### Calculated band gap and electron affinity for films that contain aluminium

We ran PBEsol calculations in Quantum ESPRESSO 7.5 for 11 films that contain aluminium. The table gives the resulting band gap and electron affinity for each of them. All calculations start from structures relaxed beforehand with PBE.

| crystal | crystal structure | film | band gap (eV) | electron affinity (eV) |
|---|---|---|---|---|
| Al2O3(0001) | R-3c | 8.7 Å | 4.7 | 1.950 |
| ScAlO3(001) | C2/m | 19.2 Å | 3.8 | 2.335 |
| YAl3N4(11-20) | P3m1 | 8.2 Å | 2.1 | 2.429 |
| YAlO3(11-20) | R-3c | 10.6 Å | 4.0 | 2.538 |
| AlAs(11-20) | wurtzite | 8.1 Å | 1.7 | 3.853 |
| Al2PN(11-20) | P3m1 | 7.0 Å | 1.5 | 3.873 |
| Al2CS(11-20) | R3m | 10.4 Å | 0.9 | 3.928 |
| AlBN2(11-20) | R3m | 4.3 Å | 0.8 | 4.007 |
| Al3SbAsP(010) | Imm2 | 8.2 Å | 0.7 | 4.296 |
| AlBAs2(11-20) | – | 9 Å, As at the surface | 0.4 | 4.564 |
| Al5B5As8P2(11-20) | – | 9 Å, P at the surface | 0.3 | 4.654 |

In most cases, the crystal with the larger band gap has the smaller electron affinity. YAlO3(11-20) and ScAlO3(001) go against this tendency. With a band gap of 4.0 eV, YAlO3(11-20) is above ScAlO3(001) (3.8 eV), while the electron affinity of YAlO3(11-20), 2.538 eV, is larger than that of ScAlO3(001), 2.335 eV.